Below are mean nearest-neighbour distance and elastic constant C13 for 14 crystals of three elements. The values were computed with MACE-MPA-0, using MACE 0.3.16.

| crystal | mean nearest-neighbour distance (Å) | C13 (GPa) |
|---|---|---|
| GaTlP2 (R3m) | 2.437 | 45.54 |
| Ni3Ag3Sb2 (P4mm) | 2.703 | 78.47 |
| Ta4WMo5 (P4/mmm) | 2.778 | 185.07 |
| MgSeO (R3m) | 2.194 | 44.63 |
| KAsO2 (R-3m) | 2.349 | 41.21 |
| Mg5HgO6 (P4/mmm) | 2.101 | 70.03 |
| Mg2ZnCu3 (R-3m) | 2.649 | 49.12 |
| GaB6P7 (R3m) | 1.982 | 73.07 |
| YCo3Ir2 (P6/mmm) | 2.606 | 113.20 |
| Co8Si7Ge (R3) | 2.318 | 158.89 |
| Nb4WSi (P4/mcc) | 2.644 | 156.25 |
| SrAg4P2 (R-3m) | 2.713 | 37.46 |
| B7Sb3P4 (R3m) | 2.045 | 94.62 |
| ZrVAl6 (P4/mmm) | 2.752 | 86.27 |

Ta4WMo5 has the largest mean nearest-neighbour distance in the table (2.778 Å), GaB6P7 the smallest (1.982 Å). No clear connection between elastic constant C13 and mean nearest-neighbour distance is apparent here.